Listed below are the lattice parameter a, density of states near the Fermi level, density and Fermi velocity of 8 crystals with the bcc structure. All values were calculated with WC in SIESTA.

\begin{tabular}{lrrrr}
\hline
crystal & a (Å) & DOS within 0.2 eV of the Fermi level (states/eV per atom) & density (g/cm³) & mean Fermi velocity (×10⁵ m/s) \\
\hline
Ti & 3.22 & 2.2 & 4.772 & 3.079 \\
Pb & 3.95 & 0.6 & 11.148 & 13.252 \\
Sr & 4.61 & 0.9 & 2.965 & 3.280 \\
Au & 3.24 & 0.3 & 19.145 & 14.408 \\
V & 2.97 & 1.7 & 6.455 & 4.068 \\
La & 4.14 & 2.8 & 6.515 & 3.155 \\
Ca & 4.28 & 1.7 & 1.700 & 2.771 \\
Cr & 2.82 & 0.7 & 7.698 & 5.453 \\
\hline
\end{tabular}

In general, the density is higher for crystals whose Fermi velocity is higher. One exception is Sr, whose Fermi velocity (3.280 ×10⁵ m/s) is higher than that of Ti (3.079 ×10⁵ m/s) while its density (2.965 g/cm³) is lower than that of Ti (4.772 g/cm³). The density ranges from 1.700 g/cm³ for Ca to 19.145 g/cm³ for Au.